For 14 zinc-doped crystals, the distance to the site's neighbours and change in volume per atom were calculated with PBE in VASP. The results are listed in the table below.

```
crystal      crystal structure                      defect  mean distance to neighbours (Å)  change in volume (%)
Ca4Ag2PbBi                R-3m  Zn-doped, cell of 32 atoms                           3.5351                  0.02
MgIn3               Cu3Au type  Zn-doped, cell of 32 atoms                           3.2655                 −0.25
In3Pd2                   P-3m1  Zn-doped, cell of 30 atoms                           2.9921                 −1.03
TaAl2Ni                  I-4m2  Zn-doped, cell of 36 atoms                           2.8080                  0.82
LuInCu2                Heusler  Zn-doped, cell of 32 atoms                           2.7380                 −0.98
InSb               zinc blende  Zn-doped, cell of 32 atoms                           2.6940                 −1.62
AlCuTe2                  I-42d  Zn-doped, cell of 32 atoms                           2.6669                 −0.27
Ga2SbAs                   P3m1  Zn-doped, cell of 36 atoms                           2.5615                 −0.50
Ga3In3SbAs5                 Pm  Zn-doped, cell of 24 atoms                           2.5136                 −0.46
Al5In2P7                   R3m  Zn-doped, cell of 42 atoms                           2.4176                 −0.18
LiInO2                I4_1/amd  Zn-doped, cell of 32 atoms                           2.1111                 −1.84
MgSiN2                  Pna2_1  Zn-doped, cell of 32 atoms                           2.0876                 −0.32
Al2SiO5                    P-1  Zn-doped, cell of 32 atoms                           2.0584                  2.10
Al3GaInN5                  R3m  Zn-doped, cell of 40 atoms                           2.0175                 −1.69
```

Knowing the change in volume per atom of a crystal in this table does not allow a useful estimate of its distance to the site's neighbours. Of the crystals listed, Zn-doped Ca4Ag2PbBi has the largest distance to the site's neighbours, 3.5351 Å, and Zn-doped Al3GaInN5 has the smallest, 2.0175 Å.